The table below holds calculated values of maximum shift of a host atom and defect formation energy for 8 sulfur interstitials. All of them come from PET-OMAD-S runs in UPET.

\begin{tabular}{lrrrr}
\hline
crystal & crystal structure & defect & max. shift of a host atom (Å) & defect formation energy (eV) \\
\hline
Hf9W4S & P6\_3/mmc & S interstitial, cell of 29 atoms & 0.158 & -2.7 \\
ZrSnSe2S2 & Cm & S interstitial, cell of 25 atoms & 1.651 & 0.2 \\
Zn3Cd3Te4S2 & P3m1 & S interstitial, cell of 37 atoms & 1.051 & 1.0 \\
Mg6SeS5 & P3m1 & S interstitial, cell of 37 atoms & 1.495 & 1.1 \\
Pb2SeS & R-3m & S interstitial, cell of 29 atoms & 0.997 & 1.1 \\
CuAsS & Pnma & S interstitial, cell of 25 atoms & 1.109 & 1.2 \\
Mg2SnPb3S6 & P3m1 & S interstitial, cell of 37 atoms & 0.824 & 1.3 \\
Zn3CdSeS3 & Cm & S interstitial, cell of 33 atoms & 0.911 & 1.9 \\
\hline
\end{tabular}

Of all entries, the S interstitial in Zn3CdSeS3 reaches the highest defect formation energy (1.9 eV), while the S interstitial in Hf9W4S stays at the lowest (-2.7 eV). Knowing the defect formation energy tells us little about the maximum shift of a host atom here. Each defect is neutral, and its energy counts the exchanged atoms against the pure elements.